## Computed mean nearest-neighbour distance, maximum zone-centre phonon frequency without LO shift and density across crystals that contain lithium

This table gives the mean nearest-neighbour distance, maximum zone-centre phonon frequency without LO shift and density of 16 crystals that contain lithium as calculated with MACE-MPA-0 in MACE. The mean atomic mass in the table is not a calculated result but follows directly from the formula.

```
crystal             mean nearest-neighbour distance (Å)  mean atomic mass (u)  max. phonon at Γ, no LO shift (cm⁻¹)  density (g/cm³)
LiLaHf3PbO9 (P3m1)                                 2.09                  68.8                                   795              8.0
NaLiIr2O6 (R3)                                     1.99                  51.0                                   635              7.9
LiAuSb (P4/nmm)                                    2.83                 108.6                                   278              7.8
LiInAg2 (Heusler)                                  2.87                  84.4                                   269              7.7
LiInPt2F8 (I422)                                   2.08                  55.3                                   459              6.8
LiInSnO4 (Pmc2_1)                                  2.06                  43.5                                   646              6.0
LiAgO (P4/mmm)                                     2.10                  43.6                                   513              5.9
Li2AgSb (Heusler)                                  2.84                  60.9                                   289              5.7
Li6In5Cd (P3m1)                                    2.92                  60.7                                   294              5.1
Li2TaNbO6 (Fm-3m)                                  2.15                  38.4                                   957              5.1
Li2NbSbO6 (R-3)                                    2.00                  32.5                                   802              4.9
LiTi2Se4 (spinel)                                  2.51                  59.8                                   346              4.5
Li2GaInO4 (P-6m2)                                  1.88                  32.8                                   852              4.3
Li2SnF6 (P-31m)                                    2.03                  27.4                                   541              4.0
Na2LiNbO4 (P-6m2)                                  2.05                  26.2                                   799              3.4
Li4Mg2SiGeO8 (Pm)                                  1.82                  19.1                                   852              2.9
```

In most pairs of crystals, the one with the higher mean atomic mass has the lower maximum zone-centre phonon frequency without LO shift. The tendency does not hold for LiLaHf3PbO9 compared with LiInPt2F8. With 68.8 u its mean atomic mass is higher than the 55.3 u of LiInPt2F8, while its maximum zone-centre phonon frequency without LO shift of 795 cm⁻¹ is higher than 459 cm⁻¹.

Another case of this kind involves Li2TaNbO6 and Na2LiNbO4. Although Li2TaNbO6 has the higher mean atomic mass of the two, 38.4 u compared with 26.2 u, its maximum zone-centre phonon frequency without LO shift of 957 cm⁻¹ is higher than the value of 799 cm⁻¹ found for Na2LiNbO4. Averaged over the 9 crystals that contain oxygen, the maximum zone-centre phonon frequency without LO shift is 761 cm⁻¹, and over the remaining ones it is 354 cm⁻¹. Of all crystals in the table, Li2TaNbO6 has the highest maximum zone-centre phonon frequency without LO shift, at 957 cm⁻¹, and LiInAg2 the lowest, at 269 cm⁻¹.